### Calculated formation energy and band gap for crystals that contain lead

The table lists the formation energy and band gap of 8 crystals that contain lead, calculated with PBE in VASP 6.6.1.

| crystal | formation energy (eV/atom) | band gap (eV) |
|---|---|---|
| Si3GePb2 (P-6m2) | 0.36 | 0.000 |
| SiSn3Pb (R3m) | 0.19 | 0.000 |
| SnPbSeS (P4/mmm) | -0.48 | 0.000 |
| Pb4SeS3 (C2/m) | -0.55 | 0.481 |
| BaPbS2 (P2_1/c) | -1.34 | 1.629 |
| PbTiO3 (R32) | -2.18 | 0.600 |
| CeSc2PbO6 (R32) | -2.90 | 0.852 |
| Ca3PbF8 (Cmmm) | -3.53 | 5.128 |

At 0.36 eV/atom, the formation energy of Si3GePb2 is the highest in the table. At -3.53 eV/atom, that of Ca3PbF8 is the lowest. A larger band gap tends to go with a lower formation energy. Not all crystals follow this. BaPbS2 has a larger band gap than PbTiO3 (1.629 eV against 0.600 eV) but a higher formation energy (-1.34 eV/atom against -2.18 eV/atom).